Calculated maximum atomic spin moment and gap between filled and empty levels of point defects in crystals that contain oxygen

The maximum atomic spin moment and gap between filled and empty levels shown here for 7 point defects in crystals that contain oxygen were not measured but calculated, with PBE as implemented in CP2K 2026.2. The atomic positions and cell shapes were taken from an earlier relaxation with PBEsol.

\begin{tabular}{lrrrr}
\hline
crystal & crystal structure & defect & max. spin moment of an atom (μB) & gap between filled and empty levels (eV) \\
\hline
Si2N2O & Cmc2\_1 & Cl-doped, cell of 30 atoms & 0.41 & 0.485 \\
HfO2 & P4\_2/nmc & Ta-doped, +0.5\% biaxial strain in the (001) plane, cell of 24 atoms & 0.99 & 0.000 \\
SiO2 & P1 & 25\% Bi & 0.26 & 0.513 \\
SnSe2O6 & P2\_1/c & 8.33\% N & 0.88 & 1.077 \\
NiO & R-3m & Ni vacancy, cell of 27 atoms & 1.42 & 0.000 \\
TiO2 & P4\_2/mnm & Ti vacancy, cell of 23 atoms & 0.95 & 0.147 \\
MgMn2O4 & Fddd & Sn-doped, cell of 28 atoms & 4.63 & 0.000 \\
\hline
\end{tabular}

A tendency was apparent for the gap between filled and empty levels to be smaller in crystals whose maximum atomic spin moment was larger. An exception to this tendency was SnSe2O6 with 8.33% N: its maximum atomic spin moment was larger than that of Cl-doped Si2N2O (0.88 μB against 0.41 μB), yet its gap between filled and empty levels was larger (1.077 eV against 0.485 eV).